This file holds effective electron mass and effective hole mass for 7 crystals of space group P3m1. The values come from PBE calculations run in FLEUR. Before these calculations, all structures had been relaxed with PBEsol.

```
crystal	electron mass (mₑ)	hole mass (mₑ)
YGa2N3	0.2	1.1
ScAlB2N4	1.2	0.8
Y3Sc2GaN6	0.3	0.6
AlGa2N3	0.2	0.5
InAlN2	0.1	0.4
Zn2TeSe	0.1	0.2
ZnCdTe2	0.1	0.2
```

As a rule of thumb, a larger effective electron mass comes with a larger effective hole mass in this table. Some crystals do not follow it. Compare Y3Sc2GaN6 and YGa2N3. Y3Sc2GaN6 has the larger effective electron mass, 0.3 mₑ against 0.2 mₑ. But its effective hole mass is smaller, 0.6 mₑ against 1.1 mₑ. Of the crystals listed, 3 contain gallium. On average their effective hole mass is 0.7 mₑ. The other crystals average 0.4 mₑ.